This table holds transverse speed of sound, Young's modulus, mean nearest-neighbour distance and minimum direct gap for 6 crystals with the zinc-blende structure. The values come from PBE calculations run in SIESTA.

| crystal | transverse speed of sound (km/s) | Young's modulus (GPa) | mean nearest-neighbour distance (Å) | minimum direct gap (eV) |
|---|---|---|---|---|
| SiC | 7.79 | 439.53 | 1.9044 | 4.519 |
| BP | 7.37 | 355.38 | 1.9825 | 3.388 |
| BAs | 4.92 | 274.59 | 2.1013 | 3.325 |
| SnC | 3.54 | 195.22 | 2.2213 | 0.722 |
| MgS | 3.14 | 52.26 | 2.4848 | 3.332 |
| CdSe | 1.63 | 38.01 | 2.6894 | 0.604 |

The order by Young's modulus is the exact reverse of the order by mean nearest-neighbour distance for every crystal in the table. The highest Young's modulus in the table belongs to SiC, at 439.53 GPa. At the other end is CdSe, with 38.01 GPa.